# Fermi velocity and degree of spin polarisation near the Fermi level of crystals of the CsCl type

This table records the Fermi velocity and degree of spin polarisation near the Fermi level obtained for 9 crystals of the CsCl type. All values were calculated with r2SCAN in GPAW 26.7.0. The crystal structures had been relaxed with PBE before these calculations.

| crystal | mean Fermi velocity (×10⁵ m/s) | degree of spin polarisation (%) |
|---|---|---|
| FeNi | 3.2 | 78 |
| FeRh | 3.2 | 81 |
| FePd | 3.5 | 72 |
| BeCo | 3.6 | 66 |
| HfV | 4.1 | 57 |
| TiCo | 4.2 | 66 |
| RuMo | 4.8 | 28 |
| ZrCo | 5.4 | 58 |
| FeCo | 7.0 | 19 |

Degree of spin polarisation near the Fermi level and Fermi velocity tended to move in opposite directions: where the degree of spin polarisation near the Fermi level was higher, the Fermi velocity was mostly lower. One exception was TiCo: its degree of spin polarisation near the Fermi level was higher than that of HfV (66 % against 57 %), yet its Fermi velocity was higher (4.2 ×10⁵ m/s against 4.1 ×10⁵ m/s). The highest degree of spin polarisation near the Fermi level was found for FeRh, at 81 %. The lowest degree of spin polarisation near the Fermi level belonged to FeCo, at 19 %.